## Calculated volume per atom, density of states near the Fermi level and density of crystals that contain cobalt

Calculations with MS2 in VASP supply the volume per atom, density of states near the Fermi level and density of the 10 crystals that contain cobalt shown below.

\begin{tabular}{lrrr}
\hline
crystal & volume per atom (Å³) & DOS within 0.2 eV of the Fermi level (states/eV per atom) & density (g/cm³) \\
\hline
CoSi (CsCl type) & 10.6 & 0.1 & 6.838 \\
ThCo2H2 (P6/mmm) & 10.8 & 0.6 & 10.791 \\
TaCo3 (Cu3Au type) & 11.5 & 0.6 & 12.872 \\
Fe5Co3NiPt (P4mm) & 11.7 & 0.7 & 10.111 \\
Al2CoCu (I4/mmm) & 12.0 & 0.5 & 6.126 \\
Al2CoRu (I4/mmm) & 12.3 & 0.3 & 7.215 \\
Al2CoIr (I4/mmm) & 12.4 & 0.3 & 10.190 \\
TaCo2Ir (P4/mmm) & 12.7 & 0.5 & 16.092 \\
HfCo2Si2 (I4/mmm) & 12.9 & 0.4 & 9.074 \\
TiCo (WC type) & 13.2 & 1.4 & 6.725 \\
\hline
\end{tabular}

At the upper end of the range in volume per atom stands TiCo, with 13.2 Å³. At the lower end stands CoSi, with 10.6 Å³. No clear relation between the density of states near the Fermi level and the volume per atom can be discerned in this table.